For 6 crystals of space group P-6m2 that contain germanium I calculated the density, lattice parameter c and formation energy with vdW-DF-cx, running the calculations in SIESTA 5.4.2. The table lists the results.

| crystal | density (g/cm³) | c (Å) | formation energy (eV/atom) |
|---|---|---|---|
| HfCo6Si2Ge4 | 8.90 | 7.665 | -0.432 |
| NbCo6Si2Ge4 | 8.15 | 7.647 | -0.370 |
| ZrCo6Si2Ge4 | 7.97 | 7.668 | -0.455 |
| TiCo6Si2Ge4 | 7.73 | 7.605 | -0.416 |
| ZrTiGe2 | 6.28 | 5.604 | -0.643 |
| ZnGeN2 | 5.31 | 5.583 | 0.508 |

Crystals with a larger lattice parameter c mostly have a higher density as well. Compare ZrCo6Si2Ge4 with HfCo6Si2Ge4. With 7.668 Å against 7.665 Å, ZrCo6Si2Ge4 has a larger lattice parameter c, yet its density of 7.97 g/cm³ is lower than the 8.90 g/cm³ of HfCo6Si2Ge4. The lattice parameter c ranges from 5.583 Å for ZnGeN2 up to 7.668 Å for ZrCo6Si2Ge4. Along TiCo6Si2Ge4 7.605 Å, ZrCo6Si2Ge4 7.668 Å, HfCo6Si2Ge4 7.665 Å, where one element moves down its group, the lattice parameter c does not change in one direction.